The table below lists the density of states near the Fermi level and density of 13 crystals that contain antimony, all calculated with PBE+D3(BJ) in VASP.

```
crystal,structure,DOS within 0.2 eV of the Fermi level (states/eV per atom),density (g/cm³)
MoSbBr,P-6m2,1.03,7.6
NbSbSe4,P-6m2,0.72,6.4
ScSbTe2Se2,P-6m2,0.64,6.0
VMn2SbTe5,P3m1,0.64,6.7
YSbTe4,P-6m2,0.60,6.2
NbSbP2Br2,P-6m2,0.57,5.7
ScTaSb2Cl2,P2/m,0.50,6.5
TaBi2SbBr2,P-6m2,0.47,9.5
TaSbF,P3m1,0.37,9.7
InSbTe3,C2/m,0.33,6.7
In2BiSb,P4mm,0.27,8.2
GaAgSb2Se5,P3m1,0.22,6.5
Sb2AsPF,C2/m,0.16,5.6
```

For these crystals, the density of states near the Fermi level and the density seem to vary independently of each other. The density ranges from 5.6 g/cm³ for Sb2AsPF up to 9.7 g/cm³ for TaSbF. If the table is split into the 3 crystals that contain tantalum and the remainder, the mean density is 8.6 g/cm³ for the first group and 6.6 g/cm³ for the second.